This record gives calculated band gap and maximum atomic spin moment for 10 crystals that contain oxygen. The calculations were run in the unnamed plane-wave code with r2SCAN.

| crystal | structure | band gap (eV) | max. spin moment of an atom (μB) |
|---|---|---|---|
| Mg3VO4 | Pm-3m | 1.7 | 2.152 |
| Ti2VWO8 | Cmmm | 0.0 | 1.694 |
| La2TiFeO6 | Fm-3m | 0.0 | 3.580 |
| ScCrFeCoO6 | R3 | 1.2 | 3.874 |
| Zr2VWO8 | Cmmm | 0.0 | 1.942 |
| Ba2NiMoO6 | Fm-3m | 2.1 | 1.677 |
| MgCd2CoO4 | Cm | 0.0 | 2.394 |
| NiO | rock salt | 0.8 | 1.669 |
| CrBO3 | R-3c | 2.4 | 2.475 |
| La2TiInO6 | R-3 | 0.6 | 0.672 |

The maximum atomic spin moment did not follow the band gap in any evident way. Averaged over the 3 crystals that contain titanium, the band gap was 0.2 eV. For the rest it was 1.2 eV. It was not determined here whether each crystal could actually be produced. Some existed only as calculated structures.